## Calculated minimum direct gap and formation energy: crystals that contain calcium

Let me start with what is in the table: 14 crystals that contain calcium and their minimum direct gap and formation energy, each value from a CP2K 2026.2 calculation with LDA.

```
crystal,structure,minimum direct gap (eV),formation energy (eV/atom)
CaSiAs2,I-42d,1.24,-0.586
Ca2Ge,antifluorite,0.47,-0.629
CaMg2BiAs,P3m1,0.62,-0.774
CaMgHN,I4_1md,1.53,-0.781
Ca2ZnN2,I4/mmm,1.10,-1.000
CaCN2,R-3m,4.19,-1.122
Ca2PBr,P-6m2,1.48,-1.507
Ca2AsI,R-3m,1.70,-1.650
Ca3AsBr3,Pm-3m,1.50,-2.072
CaO2,I4/mmm,2.75,-2.188
CaSO4,Cmcm,6.62,-2.513
CaCl2,fluorite,4.54,-2.663
CaZr2PbO6,P4/mmm,2.80,-3.074
CaF2,rutile,6.67,-4.073
```

As a rough rule in this table, a higher formation energy goes along with a smaller minimum direct gap, with some exceptions. Not every pair fits. With −1.122 eV/atom, CaCN2 has a higher formation energy than Ca3AsBr3 (−2.072 eV/atom), and still its minimum direct gap of 4.19 eV is larger than that of Ca3AsBr3, 1.50 eV. Averaging the formation energy over the 3 crystals that contain oxygen gives −2.592 eV/atom. Over the others it gives −1.532 eV/atom. Of all the crystals here, CaSiAs2 gives the highest formation energy, −0.586 eV/atom, and CaF2 the lowest formation energy, −4.073 eV/atom.